### Minimum direct gaps of crystals of two elements

Using VASP with optB86b-vdW, the minimum direct gaps were calculated for 6 crystals of two elements. The table shows the results. Structures were not relaxed with the method used here but earlier, with HSE06. Unlike the other columns, the mean atomic mass is not calculated but taken from the formula.

```
crystal	structure	minimum direct gap (eV)	mean atomic mass (u)
InP	wurtzite	0.589	72.9
SiC	R3m	3.223	20.0
CdP2	Pna2_1	1.676	58.1
Sn2Te5	C2/m	0.645	125.1
WO3	P6/mmm	1.322	58.0
GeO2	P4_12_12	3.584	34.9
```

On the whole, the minimum direct gap is smaller where the mean atomic mass is higher. Against this tendency, CdP2 has a higher mean atomic mass than WO3 (58.1 u against 58.0 u) and still a larger minimum direct gap (1.676 eV against 1.322 eV). At the top of the range of minimum direct gap is GeO2 with 3.584 eV. At the bottom is InP with 0.589 eV.